Maximum zone-centre phonon frequency without LO shift, minimum optical phonon frequency and volume per atom of crystals that contain tantalum

Each row of the table is one of 8 crystals that contain tantalum. The columns give the maximum zone-centre phonon frequency without LO shift, minimum optical phonon frequency and volume per atom from PET-MAD-S 1.6 calculations. UPET 0.3.1 was used for all of them.

```
crystal	structure	max. phonon at Γ, no LO shift (cm⁻¹)	min. optical phonon at Γ (cm⁻¹)	volume per atom (Å³)
ZrTa2SiC4	P3m1	800	74.16	13.709
Ta2WCN2	P-6m2	738	107.37	10.824
Ti2Ta3C5	I4/mmm	641	79.41	10.768
TiTa5C6	Cmmm	630	86.46	10.957
Ta2Nb2AsP3	Cm	389	119.26	16.253
Zr3TaSi3Ge	Pmm2	358	-127.09	17.861
Ta3VSe10	Cm	293	-29.51	29.476
Ti6Ta	I4/mmm	217	70.02	17.380
```

A higher maximum zone-centre phonon frequency without LO shift usually means a smaller volume per atom in this table. The link is a tendency, not an exact one. An exception appears with ZrTa2SiC4 and Ti2Ta3C5. Of the two, ZrTa2SiC4 has the higher maximum zone-centre phonon frequency without LO shift: 800 cm⁻¹ versus 641 cm⁻¹. Its volume per atom, however, is larger: 13.709 Å³ versus 10.768 Å³. Among the crystals that contain carbon, 4 in all, the mean volume per atom is 11.565 Å³. Among the remaining ones it is 20.242 Å³.

In the phonon table, a negative frequency stands for an imaginary one. An imaginary frequency means that the structure is not stable in this form.